This table contains calculated values of the density of states near the Fermi level and substitution energy for 13 point defects in crystals that contain oxygen. The calculations were made with PBE in SIESTA.

```
crystal,crystal structure,defect,DOS within 0.4 eV of the Fermi level (states/eV per atom),substitution energy (eV)
CoPdO2,R-3m,"Al-doped, cell of 28 atoms",0.4,-4.6
IrWO4,Cmmm,"Sc-doped, cell of 24 atoms",0.4,-4.5
VO,I4/mmm,"Ti-doped, cell of 32 atoms",0.5,-1.2
Sr2HfRuO6,C2/m,"La-doped, cell of 40 atoms",0.3,-1.2
LiAg2AsO4,I-42m,"Hg-doped, cell of 32 atoms",0.1,0.0
IrO2,P4_2/mnm,"F-doped, cell of 24 atoms",0.5,0.4
Ba2TiNbO6,P4/mmm,"Y-doped, cell of 30 atoms",0.3,0.7
PtIrO4,P-42_1m,"N-doped, cell of 24 atoms",0.5,1.6
TiCrO4,Cmmm,"V-doped, cell of 24 atoms",0.3,1.6
TiV3O8,Cmmm,"Cl-doped, cell of 24 atoms",0.4,2.3
TiO,Pm-3m,"N-doped, cell of 24 atoms",0.7,2.8
Re2MoO9,Cmmm,"N-doped, cell of 24 atoms",0.2,3.3
VO2,P4_2/mnm,"Bi-doped, cell of 24 atoms",0.4,5.2
```

No clear relation between the substitution energy and the density of states near the Fermi level is seen in this table. The highest substitution energy in the table is found for Bi-doped VO2 (5.2 eV), the lowest for Al-doped CoPdO2 (-4.6 eV). With atoms exchanged with the pure elements as reference, the energies of the neutral defects are given.